# A comparison of mean nearest-neighbour distance, density and band gap across crystals of space group P2/m that contain oxygen

The table below lists the mean nearest-neighbour distance, density and band gap of 14 crystals of space group P2/m that contain oxygen, all calculated with PBE in GPAW 26.7.0.

\begin{tabular}{lrrr}
\hline
crystal & mean nearest-neighbour distance (Å) & density (g/cm³) & band gap (eV) \\
\hline
Na2TiNiO4 & 2.0958 & 4.19 & 0.9 \\
Cd4SiSnO8 & 2.0569 & 7.02 & 0.6 \\
Ta2NbWO8 & 2.0170 & 8.98 & 0.0 \\
Mg4SiSnO8 & 1.9600 & 4.27 & 3.4 \\
IrRu2WO8 & 1.9565 & 8.92 & 0.0 \\
HfV3O8 & 1.9446 & 5.88 & 0.0 \\
Ru3WO8 & 1.9438 & 7.81 & 0.0 \\
InCu7O4 & 1.9248 & 5.84 & 0.2 \\
VZn4AlO8 & 1.9084 & 5.27 & 0.6 \\
Cu7AgO4 & 1.8912 & 6.07 & 0.5 \\
Co2NiPdO4 & 1.8893 & 7.06 & 0.0 \\
SiGe2SnO8 & 1.8875 & 5.82 & 1.4 \\
HfSi2GeO8 & 1.8503 & 6.22 & 1.9 \\
TiSi3O8 & 1.8174 & 4.11 & 1.2 \\
\hline
\end{tabular}

Crystals whose band gap is larger mostly turn out to have a lower density. HfSi2GeO8 goes against this. Its band gap is larger than that of VZn4AlO8 (1.9 eV against 0.6 eV), yet its density is higher (6.22 g/cm³ against 5.27 g/cm³). A further exception is found with Cd4SiSnO8 and HfV3O8. Here Cd4SiSnO8 has the larger band gap (0.6 eV against 0.0 eV), yet its density is higher than that of HfV3O8 (7.02 g/cm³ against 5.88 g/cm³). For the 5 crystals that contain silicon, the average band gap comes to 1.7 eV, against 0.2 eV for the remaining crystals.